Point defects in crystals that contain rhodium: distance to the site's neighbours and change in volume per atom

The values in the following table, the distance to the site's neighbours and change in volume per atom of 15 point defects in crystals that contain rhodium, were obtained from SevenNet-l3i5 calculations in SevenNet.

```
crystal	crystal structure	defect	mean distance to neighbours (Å)	change in volume (%)
BaRh2	cubic Laves	La-doped, cell of 24 atoms	3.2689	-1.22
Ta4Co6CuRh	Cm	16.7% Fe	2.6158	0.52
Al4CuRh	I422	Mn-doped, cell of 24 atoms	2.5261	0.15
LaRh3B	Pm-3m	C-doped, cell of 40 atoms	2.0809	-0.06
ThRh2Si2	I4/mmm	Ga-doped, cell of 25 atoms	2.5391	0.80
RhRu7	P-6m2	14.3% Mn	2.7378	0.85
CoRh	WC type	12.5% Ni, +2% biaxial strain in the (0001) plane	2.6258	0.25
Pt3Rh	Cu3Au type	16.7% Pd	2.7877	-0.22
Cr3Rh	Pm-3n	Fe-doped, cell of 32 atoms	2.7058	0.11
Ti2Rh	I4/mmm	Mn-doped, cell of 27 atoms	2.8896	-0.87
VRh	P4/mmm	Mn-doped, cell of 32 atoms	2.6681	-0.34
RhRu3	P-6m2	16.7% Au, −0.5% biaxial strain in the (0001) plane	2.8309	3.88
LiRhF6	R-3	Ir-doped, cell of 32 atoms	1.8989	-0.85
Co7Rh3	P3m1	14.3% Fe	2.5246	-0.25
RhO2	P4_2/mnm	F-doped, cell of 24 atoms	2.1099	1.01
```

In this table, the change in volume per atom and the distance to the site's neighbours show no clear relation to each other. Of the crystals in the table, RhRu3 with 16.7% Au has the largest change in volume per atom, at 3.88 %, while La-doped BaRh2 has the smallest, at −1.22 %.